### Crystals of space group Imm2: maximum zone-centre phonon frequency without LO shift and minimum optical phonon frequency

Given below are maximum zone-centre phonon frequency without LO shift and minimum optical phonon frequency of 12 crystals of space group Imm2, as calculated with PBEsol using GPAW 26.7.0.

```
crystal,"max. phonon at Γ, no LO shift (cm⁻¹)",min. optical phonon at Γ (cm⁻¹)
AlNiCu,313,181.7
TaVP2,408,179.5
AlIn2N3,672,108.5
Si5Ge4C,724,71.7
Si2Sn,466,66.7
Al3Sb2As,343,62.6
Al3In2P5,439,60.5
Ga3Sb2As,255,53.0
In3As2P,308,51.8
AlIn2Sb3,298,41.7
In3Sb2As,211,39.9
Cd2HgTe2S,238,22.7
```

A higher minimum optical phonon frequency mostly goes with a higher maximum zone-centre phonon frequency without LO shift here. The trend is not followed by AlNiCu and Si2Sn. The minimum optical phonon frequency of AlNiCu is higher (181.7 cm⁻¹, against 66.7 cm⁻¹ for Si2Sn), while the maximum zone-centre phonon frequency without LO shift of AlNiCu, at 313 cm⁻¹, is lower than the 466 cm⁻¹ of Si2Sn. A further exception is found for TaVP2 and Si5Ge4C: TaVP2 has the higher minimum optical phonon frequency (179.5 cm⁻¹ against 71.7 cm⁻¹), yet its maximum zone-centre phonon frequency without LO shift is lower than that of Si5Ge4C (408 cm⁻¹ against 724 cm⁻¹). For the series Al3Sb2As 62.6 cm⁻¹, Ga3Sb2As 53.0 cm⁻¹, In3Sb2As 39.9 cm⁻¹, one element is replaced by the next heavier member of its group each time. The minimum optical phonon frequency falls at every step.